For each of 9 crystals of space group R3m that contain arsenic, the table gives the mean nearest-neighbour distance, elastic constant C33 and shear modulus as calculated with MACE-MPA-0 in MACE 0.3.16.

```
crystal	mean nearest-neighbour distance (Å)	C33 (GPa)	shear modulus (GPa)
Sb7As	2.8383	39	14.0
InB4Sb4As	2.3046	55	14.6
In4SbAsP2	2.6273	90	20.5
In3B2As3P2	2.3048	146	23.1
Al4As2PN	2.2423	199	27.1
Al4GaBiAs4	2.4937	118	27.4
Al4As3P	2.4392	154	36.9
V2MnCoAs2	2.3744	236	50.1
Al2Ga2AsN3	2.0178	246	54.5
```

Sb7As has the largest mean nearest-neighbour distance (2.8383 Å), while Al2Ga2AsN3 has the smallest mean nearest-neighbour distance (2.0178 Å). On the whole, the elastic constant C33 falls as the mean nearest-neighbour distance rises. Al4As3P and InB4Sb4As run against this: Al4As3P has the larger mean nearest-neighbour distance (2.4392 Å against 2.3046 Å), yet its elastic constant C33 is higher, 154 GPa against 55 GPa. Compare InB4Sb4As and In3B2As3P2: close in mean nearest-neighbour distance (2.3046 Å, 2.3048 Å), they are well apart in elastic constant C33 (55 GPa, 146 GPa).